With the unnamed code, the change in volume per atom, substitution energy and gap between filled and empty levels were computed at the r2SCAN+rVV10 level for 13 sulfur-doped crystals, which are collected in the following table.

```
crystal      crystal structure                     defect  change in volume (%)  substitution energy (eV)  gap between filled and empty levels (eV)
BaTiO3                    Amm2  S-doped, cell of 40 atoms                 4.088                       4.1                                      2.31
TiAl2O5                   Cmcm  S-doped, cell of 48 atoms                 4.308                       4.8                                      2.72
GeSb2Te4                   R3m  S-doped, cell of 28 atoms                -1.248                      -0.1                                      0.14
CdTe                  wurtzite  S-doped, cell of 36 atoms                -1.751                      -0.5                                      1.16
ScVO4                 I4_1/amd  S-doped, cell of 36 atoms                 3.254                       4.1                                      2.24
GeSe                      Pnma  S-doped, cell of 32 atoms                -0.572                      -0.2                                      1.03
YCuO2                     R-3m  S-doped, cell of 52 atoms                 1.535                       2.8                                      2.86
ThSeO                   P4/nmm  S-doped, cell of 24 atoms                -0.824                      -0.4                                      1.20
InSe                       R3m  S-doped, cell of 28 atoms                -0.699                      -0.2                                      0.83
CdCuAgSnSe4                I-4  S-doped, cell of 40 atoms                -0.737                      -0.2                                      0.02
WMo2Te4Se2                P3m1  S-doped, cell of 63 atoms                -0.550                      -1.2                                      0.69
Ca2SiO4                 I4/mmm  S-doped, cell of 35 atoms                 6.020                       6.6                                      4.23
GeBi2Te4                  R-3m  S-doped, cell of 28 atoms                -1.391                      -0.2                                      0.85
```

In general, a larger change in volume per atom goes with a larger gap between filled and empty levels in this table, although the relation does not hold for every pair. An exception to this tendency is S-doped CdCuAgSnSe4: its change in volume per atom is larger than that of S-doped CdTe (-0.737 % against -1.751 %), yet its gap between filled and empty levels is smaller (0.02 eV against 1.16 eV). Another exception is given by S-doped WMo2Te4Se2 and S-doped ThSeO. Although the change in volume per atom of S-doped WMo2Te4Se2 is larger than that of S-doped ThSeO (-0.550 % against -0.824 %), the gap between filled and empty levels of S-doped WMo2Te4Se2 is smaller (0.69 eV against 1.20 eV). The largest gap between filled and empty levels in the table is found for S-doped Ca2SiO4 (4.23 eV), the smallest for S-doped CdCuAgSnSe4 (0.02 eV). The average gap between filled and empty levels differs between the 6 crystals that contain oxygen (2.59 eV) and the rest of the table (0.67 eV).